Calculated values of in-plane Young's modulus and mean nearest-neighbour distance for 9 single layers follow. Method: PET-OMAD-S. Program: UPET 0.3.1.

| crystal | in-plane Young's modulus (N/m) | mean nearest-neighbour distance (Å) |
|---|---|---|
| ZrNbSnSe6 | 46 | 2.62 |
| LiAlBr4 | 28 | 2.51 |
| Ta2SiS2 | 51 | 2.50 |
| HfNCl | 125 | 2.30 |
| CdF2 | 39 | 2.25 |
| P | 54 | 2.23 |
| Ga3P2N | 74 | 1.98 |
| Al3P2N | 66 | 1.96 |
| B3P2N | 156 | 1.59 |

Range of the in-plane Young's modulus: from 28 N/m for LiAlBr4 to 156 N/m for B3P2N. Where the mean nearest-neighbour distance is larger, the in-plane Young's modulus is usually lower. Compare Ta2SiS2 and CdF2: mean nearest-neighbour distance 2.50 Å against 2.25 Å, in-plane Young's modulus 51 N/m against 39 N/m. Despite the larger mean nearest-neighbour distance, Ta2SiS2 has the higher in-plane Young's modulus. Of the listed crystals, 4 contain nitrogen. Their mean in-plane Young's modulus is 105 N/m, against 44 N/m for the remainder.